### Formation energy and effective electron mass for crystals that contain selenium

For each of 11 crystals that contain selenium, the table gives formation energy and effective electron mass. These are PBE+D3(BJ) results obtained with the unnamed code. Some of these crystals exist only on paper. The calculations do not show whether each can be made.

| crystal | formation energy (eV/atom) | electron mass (mₑ) |
|---|---|---|
| Bi2TeSeS (R3m) | −0.33 | 0.14 |
| Nb2SeS3Br4 (Cm) | −0.99 | 1.29 |
| In6TeSe2S3 (Cm) | −0.49 | 0.09 |
| In4Se3S (R3m) | −0.50 | 0.07 |
| HfSn2SeS5 (P3m1) | −0.89 | 0.50 |
| AlGa2In3Se3S3 (Cm) | −0.58 | 0.15 |
| InSe (P6_3/mmc) | −0.48 | 0.07 |
| GaInSe2 (Pm) | −0.51 | 0.09 |
| In6Se5S (Cm) | −0.50 | 0.08 |
| W2Mo2SeS7 (Pm) | −0.94 | 0.63 |
| In8Se7S (Cm) | −0.49 | 0.07 |

In most cases, the higher the formation energy, the smaller the effective electron mass. Compare Bi2TeSeS and In4Se3S: formation energy −0.33 eV/atom against −0.50 eV/atom, effective electron mass 0.14 mₑ against 0.07 mₑ. Here the higher formation energy comes with an effective electron mass that is larger. The mean effective electron mass is 0.09 mₑ among the 7 crystals that contain indium and 0.64 mₑ among the others.